Computed Young's modulus, density, Poisson's ratio and maximum zone-centre phonon frequency without LO shift: crystals that contain arsenic

This page collects calculated Young's modulus, density, Poisson's ratio and maximum zone-centre phonon frequency without LO shift for 14 crystals that contain arsenic. The calculations were carried out in UPET 0.3.1 at the PET-OMat-S level.

```
crystal              Young's modulus (GPa)  density (g/cm³)  Poisson's ratio  max. phonon at Γ, no LO shift (cm⁻¹)
ScZnAsSe (R3m)                          34              4.2            0.388                                 259.9
Rh4SnAs (R-3m)                         112              9.7            0.387                                 272.4
CuAgAs2Te2 (Pmn2_1)                     39              5.8            0.363                                 217.8
In2AgAsSe2 (I-4m2)                      46              5.4            0.329                                 207.1
In2SbAs (P-4m2)                         54              5.4            0.294                                 185.4
AlIn2BiAs2 (Cm)                         56              5.6            0.294                                 322.8
Zn2Pb2As3P (C2)                         63              6.2            0.285                                 303.9
GaInAsP (Pmm2)                          85              4.8            0.261                                 306.2
Al5As4P (R3m)                          103              3.4            0.256                                 430.3
AlGa2AsP2 (Imm2)                       112              3.9            0.241                                 416.7
AlGa5As6 (R3)                           95              4.8            0.236                                 336.8
SrLiAs (P-6m2)                          60              3.8            0.222                                 387.0
B2SbAs (P-4m2)                         217              5.6            0.164                                 657.9
B4AsP3 (I-42m)                         316              3.6            0.131                                 782.8
```

The highest maximum zone-centre phonon frequency without LO shift in the table is found for B4AsP3 (782.8 cm⁻¹), the lowest for In2SbAs (185.4 cm⁻¹). In general, the maximum zone-centre phonon frequency without LO shift is lower where the Poisson's ratio is higher. An exception is found for Rh4SnAs and In2SbAs: the Poisson's ratio of Rh4SnAs is higher (0.387 against 0.294), yet its maximum zone-centre phonon frequency without LO shift is higher (272.4 cm⁻¹ against 185.4 cm⁻¹).